### Computed ionisation energy, minimum direct gap and electron affinity for films that contain sulfur

Table 1 lists the ionisation energy, minimum direct gap and electron affinity of 9 films that contain sulfur. I calculated all values with HSE06 in VASP 6.6.1. The structures used here had been relaxed with PBEsol in advance.

```
crystal	crystal structure	film	ionisation energy (eV)	minimum direct gap (eV)	electron affinity (eV)
Pb2SeS(100)	Pmn2_1	6.4 Å	4.7	1.5	3.67
Ag2GeS3(010)	Cmc2_1	10.4 Å	6.3	2.1	4.21
Ge3Te2S(010)	Cm	6.1 Å	4.9	1.0	4.13
SnSeS(110)	I4_1md	10.6 Å	6.3	1.3	5.00
Ge4SnTe4S(11-20)	R3m	6.3 Å	4.9	0.9	4.16
GaCuTeS(11-20)	R3m	4.0 Å	5.9	2.7	3.35
Sc2GeS4(100)	I-4m2	5.2 Å	5.3	2.6	3.51
CdZnS2(11-20)	R3m	9.8 Å	6.7	3.1	3.65
NaBiS2(11-20)	–	8 Å, Bi at the surface	5.2	2.7	2.73
```

The electron affinity ranges from 2.73 eV for NaBiS2(11-20) to 5.00 eV for SnSeS(110). I observe a general tendency for the electron affinity to be smaller in crystals whose minimum direct gap is larger, with some exceptions. The trend breaks down for Ag2GeS3(010) relative to Ge3Te2S(010). Its minimum direct gap is larger, at 2.1 eV against 1.0 eV, but its electron affinity is larger, at 4.21 eV against 4.13 eV. The comparison of SnSeS(110) with Ge4SnTe4S(11-20) runs against the tendency too: the minimum direct gap is larger for SnSeS(110) (1.3 eV) than for Ge4SnTe4S(11-20) (0.9 eV), but the electron affinity of SnSeS(110) (5.00 eV) is larger than the 4.16 eV I calculate for Ge4SnTe4S(11-20).